Using PBEsol in Quantum ESPRESSO 7.5, we calculate the lattice parameter b, mean nearest-neighbour distance and density for each of 6 crystals of space group Cmme that contain oxygen. The table shows the values.

| crystal | b (Å) | mean nearest-neighbour distance (Å) | density (g/cm³) |
|---|---|---|---|
| InCu3O2 | 6.08 | 1.900 | 6.34 |
| Li3InO2 | 7.51 | 1.927 | 3.38 |
| InCuO | 8.53 | 1.988 | 6.41 |
| InAg3O2 | 8.05 | 2.095 | 7.26 |
| InAuO | 8.49 | 2.120 | 9.26 |
| InAgO | 8.65 | 2.156 | 7.40 |

We see density and mean nearest-neighbour distance move together in most rows: a crystal with a higher density usually has a larger mean nearest-neighbour distance. The tendency does not hold for InCu3O2 and Li3InO2. Although InCu3O2 has the higher density of the two, 6.34 g/cm³ against 3.38 g/cm³, its mean nearest-neighbour distance of 1.900 Å is smaller than the 1.927 Å of Li3InO2. The series InCuO 1.988 Å, InAgO 2.156 Å, InAuO 2.120 Å replaces one element by the next one down the group, and the mean nearest-neighbour distance does not move steadily in one direction. The mean nearest-neighbour distance ranges from 1.900 Å for InCu3O2 to 2.156 Å for InAgO.